Using UPET and PET-OMAD-S, we determined the elastic constant C33, density, transverse speed of sound and elastic constant C44 of 6 crystals that contain oxygen. The table summarizes these results.

```
crystal    structure  C33 (GPa)  density (g/cm³)  transverse speed of sound (km/s)  C44 (GPa)
KBrO3            R3m      19.22              3.3                              2.09      16.28
Mg2HgO3       I4/mmm     172.55              7.2                              2.60      50.24
MgZnO2          P3m1     165.22              4.3                              3.09      40.05
MgSnO3           R-3     215.41              5.6                              3.69      70.87
Li2TaNbO6        R-3     261.54              6.0                              3.86     100.88
WO3           P6/mmm     567.76              6.4                              4.17      56.89
```

The data showed a general tendency for the elastic constant C33 to be higher where the density was higher. Against this tendency, the density of Mg2HgO3 (7.2 g/cm³) exceeded that of Li2TaNbO6 (6.0 g/cm³), while the elastic constant C33 of Mg2HgO3, at 172.55 GPa, was lower than that of Li2TaNbO6, at 261.54 GPa. Among these crystals, the density was highest for Mg2HgO3, with 7.2 g/cm³, and lowest for KBrO3, with 3.3 g/cm³.